Here we collect calculated densities of states near the Fermi level for 13 crystals that contain antimony. The calculations used rev-vdW-DF2 and were run in Quantum ESPRESSO 7.5. Keep in mind that the mean atomic mass is taken from the formula and is not an outcome of the calculations.

\begin{tabular}{lrr}
\hline
crystal & DOS within 0.2 eV of the Fermi level (states/eV per atom) & mean atomic mass (u) \\
\hline
MoSbI (P-6m2) & 1.09 & 114.9 \\
Ti2SbAsTe5 (P3m1) & 0.77 & 103.4 \\
NbSbBr (P-6m2) & 0.69 & 98.2 \\
PtSbTe3 (R-3m) & 0.55 & 139.9 \\
CuGeSb2S5 (P3m1) & 0.47 & 60.0 \\
GaBSb2 (P-6m2) & 0.45 & 81.0 \\
In2SbF (P-6m2) & 0.41 & 92.6 \\
GaInSbI (P3m1) & 0.37 & 108.3 \\
InGe2SbO5 (P3m1) & 0.32 & 51.3 \\
GeSb2Te4 (R-3m) & 0.31 & 118.1 \\
B2SbN (P-3m1) & 0.29 & 39.3 \\
SnBiSbTe4 (R3m) & 0.25 & 137.1 \\
Ga3InSbN3 (P3m1) & 0.13 & 61.0 \\
\hline
\end{tabular}

Looking at the density of states near the Fermi level column, the largest value is 1.09 states/eV per atom for MoSbI and the smallest is 0.13 states/eV per atom for Ga3InSbN3. In this table there is no clear relation between the density of states near the Fermi level and the mean atomic mass. If we separate out the 4 crystals that contain indium, their mean density of states near the Fermi level comes to 0.31 states/eV per atom, against 0.54 states/eV per atom for the rest.